Maximum zone-centre phonon frequency without LO shift, Debye temperature and longitudinal speed of sound in crystals that contain zinc

This table covers 13 crystals that contain zinc. It gives their maximum zone-centre phonon frequency without LO shift, Debye temperature and longitudinal speed of sound, calculated with PBE. The program was VASP 6.6.1.

```
crystal,"max. phonon at Γ, no LO shift (cm⁻¹)",elastic Debye temperature (K),longitudinal speed of sound (km/s)
ZnBe5 (P6/mmm),844.85,841,8.497
MgZn5O6 (P31m),517.60,418,6.038
ZnCdO2 (P4/mmm),452.71,388,5.454
LaZnPO (P4/nmm),436.09,332,4.706
ZnAl3FeNi3 (P4mm),368.83,497,6.350
Zn4CdTeS4 (R3m),320.03,276,4.503
Zn3CdSe2S2 (P3m1),305.79,265,4.359
HfZn2 (cubic Laves),276.49,305,4.250
TiZn3 (Cu3Au type),248.62,339,4.821
Zn2NiCu (Pmmm),230.74,320,4.703
MgZn3Se4 (Pm-3m),224.81,302,4.476
ZnIn2Se4 (I-4),201.39,197,3.165
HgZnTe2 (P-4m2),157.05,164,3.020
```

- The longitudinal speed of sound and the Debye temperature tend to rise together. A higher longitudinal speed of sound usually comes with a higher Debye temperature.
- An exception: Zn4CdTeS4 has a higher longitudinal speed of sound than HfZn2 (4.503 km/s against 4.250 km/s). Its Debye temperature is lower all the same (276 K against 305 K).
- Of all entries, ZnBe5 has the highest longitudinal speed of sound: 8.497 km/s. At the other end is HgZnTe2, with 3.020 km/s.
- For the 3 crystals that contain selenium, the longitudinal speed of sound averages 4.000 km/s. The remaining crystals average 5.234 km/s.